The following table gives the density, formation energy and volume per atom for 9 crystals that contain sulfur. Every entry is the result of an r2SCAN calculation performed with the unnamed plane-wave code.

```
crystal,structure,density (g/cm³),formation energy (eV/atom),volume per atom (Å³)
Na6SO5,P3,2.51,-1.157,13.802
NiCuS2,P3m1,4.95,-0.296,15.625
TaWS8,P422,5.58,-0.459,18.493
Cd3PbS4,Pm-3m,6.38,-0.669,21.868
SnS2,Pbcn,4.51,-0.342,22.454
KCSN,Pbcm,1.92,-0.564,20.967
InAuS3,C2/c,6.09,-0.352,22.230
LiCuS,P6_3/mmc,3.84,-0.809,14.777
Li2SO4,P2_1/c,2.23,-2.050,11.668
```

Of the crystals in the table, NiCuS2 has the highest formation energy, -0.296 eV/atom, and Li2SO4 the lowest, -2.050 eV/atom. There is a tendency, though not a strict one, for the formation energy to increase with the volume per atom. A counterexample: Cd3PbS4 (volume per atom 21.868 Å³, formation energy -0.669 eV/atom) and NiCuS2 (volume per atom 15.625 Å³, formation energy -0.296 eV/atom). The volume per atom of Cd3PbS4 is larger, yet its formation energy is lower.